The table lists the densities of states near the Fermi level of 11 crystals of space group R3m, calculated with PBE in FLEUR. Before these calculations, each structure was relaxed with PBEsol. The column for mean atomic mass is derived from the formula alone.

| crystal | DOS within 0.2 eV of the Fermi level (states/eV per atom) | mean atomic mass (u) |
|---|---|---|
| AuBiTeSe | 0.310 | 153.1 |
| Ga2PN | 0.075 | 46.1 |
| KVSe2 | 1.063 | 62.0 |
| InBP2 | 0.079 | 46.9 |
| Zr2TaNb2N5 | 0.404 | 61.9 |
| KTiPBr | 0.497 | 49.5 |
| Ti3VC2N2 | 0.403 | 30.8 |
| NiCu2Ag3Sn2 | 0.366 | 93.4 |
| GaInO2 | 0.116 | 54.1 |
| TiWCN | 0.337 | 64.4 |
| TiAl3Ni3W | 0.466 | 61.1 |

KVSe2 has the highest density of states near the Fermi level in the table (1.063 states/eV per atom), and Ga2PN has the lowest (0.075 states/eV per atom). Knowing the density of states near the Fermi level of a crystal in this table says little about its mean atomic mass.